## Log entry, crystals that contain hydrogen: densities

We ran PBE calculations in VASP on 13 crystals that contain hydrogen and collected their densities in the table below. The mean atomic mass is not a calculated result. It follows directly from the formula.

| crystal | mean atomic mass (u) | density (g/cm³) |
|---|---|---|
| LiH5 (Amm2) | 2.00 | 0.6 |
| BeHF3 (cubic perovskite) | 13.40 | 2.7 |
| Na2H (Fmmm) | 15.66 | 1.1 |
| Al2H (antifluorite) | 18.32 | 2.2 |
| Al3H (Pmmn) | 20.49 | 2.5 |
| Al2HCl (R-3m) | 22.61 | 2.5 |
| Cu2H3 (Pmmm) | 26.02 | 3.3 |
| EuH4 (I4/mmm) | 31.20 | 6.4 |
| InH2 (CdI2 type) | 38.95 | 4.6 |
| CoPdH2 (R-3m) | 41.84 | 8.6 |
| PbHO2 (P4/mmm) | 60.05 | 5.0 |
| KAu2H (P4/mmm) | 108.51 | 8.1 |
| Ta2H (antifluorite) | 120.97 | 14.3 |

Crystals with a higher mean atomic mass tend to have a higher density as well, though this is a tendency and not a strict rule. Take Al2H (mean atomic mass 18.32 u, density 2.2 g/cm³) and BeHF3 (mean atomic mass 13.40 u, density 2.7 g/cm³). The first has the higher mean atomic mass, but its density is lower, which goes against the trend. The lower density of Al2H compared with BeHF3, despite its heavier atoms, comes from the room they take up: 13.86 Å³ per atom against 8.16 Å³. Density is the mean atomic mass divided by the volume per atom, so nothing else is needed to explain it. No crystal in the table has a density above that of Ta2H (14.3 g/cm³) or below that of LiH5 (0.6 g/cm³).